Minimum optical phonon frequency, formation energy and elastic constant C12 for a set of crystals of space group P3m1

For 11 crystals of space group P3m1, the minimum optical phonon frequency, formation energy and elastic constant C12 below were calculated with PBE in VASP.

| crystal | min. optical phonon at Γ (cm⁻¹) | formation energy (eV/atom) | C12 (GPa) |
|---|---|---|---|
| Al2InSb3 | 37.3 | -0.138 | 28.17 |
| Al3BiSbP | 38.2 | -0.145 | 36.93 |
| Be2HgTe2S | 25.8 | -0.261 | 46.85 |
| Al3NiCu | 156.6 | -0.427 | 74.41 |
| AlGa2P3 | 72.1 | -0.491 | 46.13 |
| Zn2TeSe | 44.2 | -0.554 | 34.83 |
| YAlIn2N4 | 58.8 | -0.568 | 89.28 |
| Al2Ga2PN3 | 76.8 | -0.646 | 86.30 |
| AlCuNCl | 56.3 | -0.746 | 80.32 |
| YGaN2 | 118.2 | -0.825 | 82.80 |
| CaTiTeO2 | 103.4 | -2.269 | 76.39 |

Crystals with a higher formation energy mostly have a lower elastic constant C12. YAlIn2N4 and CaTiTeO2 go against it. Although the formation energy of YAlIn2N4 (-0.568 eV/atom) is higher than that of CaTiTeO2 (-2.269 eV/atom), its elastic constant C12 (89.28 GPa) is higher than the 76.39 GPa of CaTiTeO2. Averaged over the 4 crystals that contain nitrogen, the elastic constant C12 is 84.67 GPa, against 49.10 GPa for the others. The highest elastic constant C12 belongs to YAlIn2N4, at 89.28 GPa, and the lowest elastic constant C12 to Al2InSb3, at 28.17 GPa.